**Computed minimum direct gaps of crystals that contain oxygen**

The table lists 9 crystals that contain oxygen with their minimum direct gaps. We calculated these values with LDA, using SIESTA 5.4.2. The crystal structures were relaxed beforehand with rVV10. The mean atomic mass column requires no calculation. The formula alone determines it.

| crystal | structure | mean atomic mass (u) | minimum direct gap (eV) |
|---|---|---|---|
| WMoO6 | Pmc2_1 | 47 | 2.26 |
| WMo3O12 | Pm | 41 | 2.21 |
| ZnGeO2 | P2_1/m | 43 | 1.70 |
| ZnPbO2 | P2_1/m | 76 | 1.55 |
| CdSn5O6 | Pm | 67 | 1.35 |
| ZnSnO2 | P2_1/m | 54 | 1.31 |
| MgHfGe2O5 | P3m1 | 48 | 0.95 |
| Cd3Sn5O8 | Cm | 66 | 0.61 |
| MgSiGe2O5 | P3m1 | 31 | 0.42 |

We find no clear trend between the minimum direct gap and the mean atomic mass. The minimum direct gap reaches its maximum of 2.26 eV for WMoO6. Its minimum, 0.42 eV, belongs to MgSiGe2O5. The series ZnGeO2 1.70 eV, ZnSnO2 1.31 eV, ZnPbO2 1.55 eV replaces one element by its heavier group neighbours. The minimum direct gap rises at some steps and falls at others.